Zinc-doped crystals: substitution energy and density of states near the Fermi level

The substitution energy and density of states near the Fermi level of 8 zinc-doped crystals were calculated with PBEsol in the unnamed code and are listed below.

| crystal | crystal structure | defect | substitution energy (eV) | DOS within 0.4 eV of the Fermi level (states/eV per atom) |
|---|---|---|---|---|
| AlPt | P2_13 | Zn-doped, cell of 32 atoms | 1.744 | 0.14 |
| InCu3O2 | R-3m | Zn-doped, cell of 24 atoms | 0.000 | 0.18 |
| W2MoSi4Ge2 | Cm | Zn-doped, cell of 27 atoms | 1.090 | 0.24 |
| AuSn | NiAs type | Zn-doped, cell of 32 atoms | 0.325 | 0.33 |
| Al2Pt | antifluorite | Zn-doped, cell of 24 atoms | 2.427 | 0.37 |
| LaCu7O12 | Im-3 | Zn-doped, cell of 40 atoms | -1.155 | 0.44 |
| Fe | bcc | Zn-doped, cell of 32 atoms | 0.340 | 0.94 |
| TiCoMo | Ima2 | Zn-doped, cell of 24 atoms | 0.916 | 1.07 |

The highest substitution energy belongs to Zn-doped Al2Pt, at 2.427 eV. The lowest belongs to Zn-doped LaCu7O12, at -1.155 eV. Substitution energy and density of states near the Fermi level appear unrelated in these data.

The energies below are for neutral defects, with the pure elements as the source and sink of exchanged atoms.